## Crystals that contain gallium: volume per atom, minimum direct gap and formation energy

The table that follows gathers 15 crystals that contain gallium together with their volume per atom, minimum direct gap and formation energy. The values are not measured but calculated, with PBE as implemented in VASP.

```
crystal,structure,volume per atom (Å³),minimum direct gap (eV),formation energy (eV/atom)
Ga5AsP4,I-4m2,21.391,1.237,-0.40
TaGaC2,P6_3mc,13.810,1.124,0.26
GaCuO2,Pna2_1,12.383,0.171,-1.18
GaInS3,R32,20.784,0.372,-0.48
GaAl3N4,P3m1,10.914,3.181,-1.17
GaCuTe2,I-42d,28.294,0.190,-0.28
ScGaN2,P-3m1,10.670,1.006,-0.93
YGa2BN4,Pm,11.464,1.933,-0.58
LaGaO3,Pnma,12.265,3.408,-2.68
Mg2Al3GaO8,C2/m,9.807,3.797,-2.73
Ga2TeS2,I4_1md,27.020,2.051,-0.57
ScGa5N6,Cm,12.243,1.982,-0.63
YGaBN3,P3m1,11.913,1.299,-0.38
GaIn3P4,R3m,25.052,0.384,-0.25
Sc6AlGaN8,Pmm2,10.998,0.455,-1.53
```

By and large, volume per atom and formation energy move in the same direction in this table. Consider GaCuO2 and YGa2BN4. The volume per atom is 12.383 Å³ for GaCuO2 and 11.464 Å³ for YGa2BN4, so GaCuO2 has the larger volume per atom. Its formation energy, however, is lower: −1.18 eV/atom, as against −0.58 eV/atom. The formation energy ranges from −2.73 eV/atom for Mg2Al3GaO8 to 0.26 eV/atom for TaGaC2. I find LaGaO3 and ScGa5N6 almost equal in volume per atom (12.265 Å³ and 12.243 Å³), yet far apart in formation energy (−2.68 eV/atom and −0.63 eV/atom). If I take only the 3 crystals that contain oxygen, the mean formation energy comes to −2.20 eV/atom. The remaining crystals give a mean of −0.58 eV/atom.

Whether all of these crystals can be synthesised is not something these calculations reveal, and some of them exist only on paper.